Point defects in crystals that contain chlorine, change in volume per atom, distance to the site's neighbours and maximum atomic spin moment

The table lists change in volume per atom, distance to the site's neighbours and maximum atomic spin moment for 9 point defects in crystals that contain chlorine, calculated with PBEsol in VASP 6.6.1.

```
crystal	crystal structure	defect	change in volume (%)	mean distance to neighbours (Å)	max. spin moment of an atom (μB)
Li4NCl	C2/m	Co-doped, −1.5% biaxial strain in the (10-10) plane, cell of 24 atoms	-1.196	2.1127	1.61
K2MoCl6	Fm-3m	Fe-doped, cell of 36 atoms	-1.145	2.2427	1.47
AgCl	rock salt	Ni-doped, cell of 32 atoms	-0.945	2.4677	1.03
Li6CoCl8	Fm-3m	Mg-doped, cell of 30 atoms	0.384	2.4816	2.19
AlCuCl4	P-42c	Sn-doped, cell of 24 atoms	5.889	2.5487	0.14
Na3ClO	Pm-3m	25% P	15.702	2.5726	0.35
NaCl	Immm	Se-doped, +0.75% biaxial strain in the (110) plane, cell of 32 atoms	1.630	2.9137	0.48
SrClF	P4/nmm	Se-doped, cell of 24 atoms	1.656	3.2727	0.48
Cs2BrCl	P4/mmm	Se-doped, cell of 32 atoms	0.933	3.6799	0.47
```

The table shows a tendency toward a larger distance to the site's neighbours in crystals with a larger change in volume per atom. Sn-doped AlCuCl4 and Se-doped Cs2BrCl depart from this. The change in volume per atom of Sn-doped AlCuCl4 is larger (5.889 % against 0.933 %), but its distance to the site's neighbours is smaller (2.5487 Å against 3.6799 Å). Distance to the site's neighbours ranges from 2.1127 Å for Co-doped Li4NCl to 3.6799 Å for Se-doped Cs2BrCl.